### Crystals that contain fluorine: band gap and maximum atomic spin moment

Below are 13 crystals that contain fluorine with their band gap and maximum atomic spin moment. The values come from calculations with PBE, run in CP2K. The geometries used here were relaxed with another method, PBEsol. The column for mean atomic mass follows directly from each formula.

\begin{tabular}{lrrr}
\hline
crystal & band gap (eV) & mean atomic mass (u) & max. spin moment of an atom (μB) \\
\hline
Rb3CoF6 (I4/mmm) & 0.000 & 42.9 & 3.197 \\
ZnCrF6 (R-3) & 0.181 & 28.9 & 1.976 \\
NiF2 (rutile) & 1.600 & 32.2 & 1.677 \\
KNiF3 (cubic perovskite) & 1.010 & 31.0 & 1.827 \\
Cs2NaCoF6 (Fm-3m) & 0.000 & 46.2 & 3.232 \\
KNa2CrF6 (Fm-3m) & 2.202 & 25.1 & 3.036 \\
CdCoF4 (Cmmm) & 0.745 & 41.2 & 2.853 \\
Fe2NF (R-3m) & 0.000 & 36.2 & 1.599 \\
KCoF3 (cubic perovskite) & 0.000 & 31.0 & 2.810 \\
Mn3NiF8 (P-42m) & 0.000 & 31.3 & 4.848 \\
KVAg2F6 (Fm-3m) & 0.000 & 42.0 & 1.582 \\
LiVF4 (I4\_1/a) & 1.391 & 22.3 & 2.093 \\
CaMnF4 (I4/mcm) & 2.759 & 28.5 & 4.931 \\
\hline
\end{tabular}

ZnCrF6 and CaMnF4 are close in mean atomic mass (28.9 u and 28.5 u). They are far apart in band gap (0.181 eV and 2.759 eV). Crystals with a higher mean atomic mass mostly have a smaller band gap. Compare CdCoF4 and KCoF3. CdCoF4 has a higher mean atomic mass, 41.2 u against 31.0 u. Yet its band gap is larger, 0.745 eV against 0.000 eV.

The band gaps here use PBE. They are usually smaller than measured values. These calculations do not show whether all of these crystals can be made. Some exist only on paper.